## Crystals that contain gallium, calculated band gaps

For 10 crystals that contain gallium, VASP calculations at the PBE+rVV10L level give the band gaps shown below. The structures used here were relaxed with PBEsol in advance. Unlike the other columns, mean atomic mass is taken from the formula rather than calculated.

| crystal | mean atomic mass (u) | band gap (eV) |
|---|---|---|
| SrGa2CdPd (P4/nmm) | 89.2 | 0.000 |
| Ga2In4Sb3P3 (Cm) | 88.1 | 0.000 |
| GaMo4Se8 (F-43m) | 83.5 | 0.000 |
| Ga2In4SbAs2P3 (Cm) | 80.3 | 0.000 |
| TiGaSb (Fdd2) | 79.8 | 0.000 |
| GaCuSe2 (I-42d) | 72.8 | 0.184 |
| AlGaInAs3 (Imm2) | 72.7 | 0.482 |
| Al2Ga3InAs4P2 (P1) | 61.6 | 1.040 |
| Ti2GaTlS6 (Pmm2) | 56.2 | 0.158 |
| Zn2GaCuS4 (I-42m) | 49.0 | 1.345 |

The 3 crystals that contain antimony have a mean band gap of 0.000 eV. The others average 0.458 eV. The band gap is mostly smaller where the mean atomic mass is higher. AlGaInAs3 and Ti2GaTlS6 break the pattern. The mean atomic mass of AlGaInAs3 is higher (72.7 u against 56.2 u), but its band gap is larger (0.482 eV against 0.158 eV).